## Results for crystals of space group F-43m that contain iridium: mean nearest-neighbour distance and band gap

In the table below are the mean nearest-neighbour distance and band gap of 9 crystals of space group F-43m that contain iridium. These values were not taken from elsewhere but calculated by us with LDA in SIESTA. The column for mean atomic mass is derived from the formulas alone and required no calculation.

| crystal | mean nearest-neighbour distance (Å) | band gap (eV) | mean atomic mass (u) |
|---|---|---|---|
| BaTiGaIr | 2.888 | 0.0 | 112 |
| HfInIrRu | 2.753 | 0.0 | 147 |
| HfTlIrRu | 2.777 | 0.0 | 169 |
| TiCu4Ir | 2.464 | 0.0 | 82 |
| LiCoIrSi | 2.411 | 0.0 | 72 |
| HfMnIrGe | 2.637 | 0.1 | 125 |
| TiZnGaIr | 2.622 | 0.4 | 94 |
| SrTiGaIr | 2.811 | 0.4 | 99 |
| MgTiGaIr | 2.657 | 1.0 | 84 |

There is a general tendency for the mean nearest-neighbour distance to be larger where the mean atomic mass is higher, even if not every crystal follows it. Against this trend, HfInIrRu combines a higher mean atomic mass than BaTiGaIr (147 u versus 112 u) with a mean nearest-neighbour distance that is smaller (2.753 Å versus 2.888 Å). Among these crystals, BaTiGaIr has the largest mean nearest-neighbour distance, at 2.888 Å, while LiCoIrSi has the smallest, at 2.411 Å.